# Calculated density of states near the Fermi level, density and mean nearest-neighbour distance of crystals of space group Fmm2

Values of density of states near the Fermi level, density and mean nearest-neighbour distance are given for 8 crystals of space group Fmm2. All were calculated with r2SCAN in VASP.

```
crystal     DOS within 0.2 eV of the Fermi level (states/eV per atom)  density (g/cm³)  mean nearest-neighbour distance (Å)
PtIr7                                                            1.24           22.079                                2.715
Zr5HfAgAu2                                                       0.48            9.975                                2.960
Ta3Si4Ge2                                                        0.25            9.816                                2.691
Al3Ni2Pt                                                         0.38            8.160                                2.416
Al3Cu2Pt                                                         0.32            7.942                                2.442
Mo3Si4Ge2                                                        0.08            7.224                                2.596
Al3NiCu2                                                         0.40            5.522                                2.394
Si3Pb                                                            0.04            4.709                                2.428
```

Of all entries, PtIr7 has the highest density of states near the Fermi level, 1.24 states/eV per atom, and Si3Pb the lowest density of states near the Fermi level, 0.04 states/eV per atom. Where the density is higher, the density of states near the Fermi level is mostly higher as well. The tendency does not hold in every case. Compare Ta3Si4Ge2 and Al3NiCu2: the former has the higher density (9.816 g/cm³ against 5.522 g/cm³), but its density of states near the Fermi level is lower (0.25 states/eV per atom against 0.40 states/eV per atom). The 3 crystals that contain silicon have a mean density of states near the Fermi level of 0.12 states/eV per atom, the remaining ones a mean of 0.56 states/eV per atom.